Below are the density of states near the Fermi level and substitution energy of 19 zinc-doped crystals. None of these numbers comes from experiment. They were all calculated in Quantum ESPRESSO 7.5 at the PBEsol level.

| crystal | crystal structure | defect | DOS within 0.4 eV of the Fermi level (states/eV per atom) | substitution energy (eV) |
|---|---|---|---|---|
| Al2In2PN3 | Pmm2 | Zn-doped, cell of 32 atoms | 0.092 | 1.3 |
| Pt2MoSi3 | Pmc2_1 | Zn-doped, cell of 24 atoms | 0.217 | 0.9 |
| Zr2InN | P6_3/mmc | Zn-doped, cell of 32 atoms | 0.389 | 0.6 |
| Hf2GaSb3 | P-4m2 | Zn-doped, cell of 24 atoms | 0.392 | 0.4 |
| CoNiSi4 | Pmmn | Zn-doped, cell of 24 atoms | 0.264 | 3.6 |
| LaAl2Ge2 | P-3m1 | Zn-doped, cell of 30 atoms | 0.351 | 0.0 |
| Nb5Si3 | I4/mcm | Zn-doped, cell of 32 atoms | 0.389 | 1.7 |
| Zr2Si | I4/mcm | Zn-doped, cell of 24 atoms | 0.676 | 2.1 |
| GaInTe2 | R-3m | Zn-doped, cell of 28 atoms | 0.322 | 0.2 |
| CoNi2Si6 | P-3m1 | Zn-doped, cell of 36 atoms | 0.259 | 3.1 |
| AlGaMo6 | Pm-3 | Zn-doped, cell of 32 atoms | 0.427 | 0.8 |
| LiGa2Pt | Heusler | Zn-doped, cell of 32 atoms | 0.234 | 0.1 |
| Pt2Si | I4/mmm | Zn-doped, cell of 24 atoms | 0.268 | 1.0 |
| YAlPd | P-62m | Zn-doped, cell of 27 atoms | 0.664 | 1.1 |
| Fe2As | P4/nmm | Zn-doped, cell of 24 atoms | 1.013 | 1.2 |
| NaCu2 | cubic Laves | Zn-doped, cell of 24 atoms | 0.290 | -0.4 |
| Na3In2Ag | Fd-3m | Zn-doped, cell of 24 atoms | 0.346 | 0.2 |
| HgPtSn | half-Heusler | Zn-doped, cell of 24 atoms | 0.390 | 0.6 |
| Li2AgP | P6_3/mmc | Zn-doped, cell of 24 atoms | 0.103 | 0.2 |

Which crystal has the highest substitution energy? It is Zn-doped CoNiSi4, at 3.6 eV. The lowest belongs to Zn-doped NaCu2, at -0.4 eV. Look at the substitution energy and density of states near the Fermi level columns side by side. No clear trend appears in this set. Split the table in two. The 6 crystals that contain silicon have a mean substitution energy of 2.1 eV. The others have a mean of 0.5 eV.